Work function and density of states near the Fermi level of films that contain rhodium

We calculated the work function and density of states near the Fermi level of 7 films that contain rhodium. The method was PBE. The program was CP2K 2026.2. The results are collected in the table below. Keep in mind how the structures were prepared. They were relaxed earlier with PBEsol.

| crystal | crystal structure | film | work function (eV) | DOS within 0.2 eV of the Fermi level (states/eV per atom) |
|---|---|---|---|---|
| Rh5Ru(100) | C2/m | 11.3 Å | 4.769 | 1.2 |
| MgRh(110) | CsCl type | 13.1 Å | 4.261 | 0.8 |
| MnRh(110) | CsCl type | 12.7 Å | 4.280 | 0.9 |
| RhIr3(100) | I4/mmm | 5.7 Å | 5.387 | 1.3 |
| Nb2GaRh(110) | Pmmm | 4.6 Å | 4.639 | 1.1 |
| Rh3Te2(100) | Cmcm | 5.5 Å | 4.760 | 1.0 |
| Al4CuRh(100) | I422 | 6.0 Å | 4.434 | 0.6 |

The density of states near the Fermi level and the work function tend to move together. Where the density of states near the Fermi level is higher, the work function is usually larger too. A few crystals may not follow this. Here is one exception. The density of states near the Fermi level of MgRh(110) is 0.8 states/eV per atom, and that of Al4CuRh(100) is 0.6 states/eV per atom. So MgRh(110) has the higher density of states near the Fermi level. But the work function of MgRh(110) is smaller: 4.261 eV, compared with 4.434 eV for Al4CuRh(100). Let us start with the density of states near the Fermi level. RhIr3(100) has the highest density of states near the Fermi level in the table, at 1.3 states/eV per atom. Al4CuRh(100) has the lowest, at 0.6 states/eV per atom.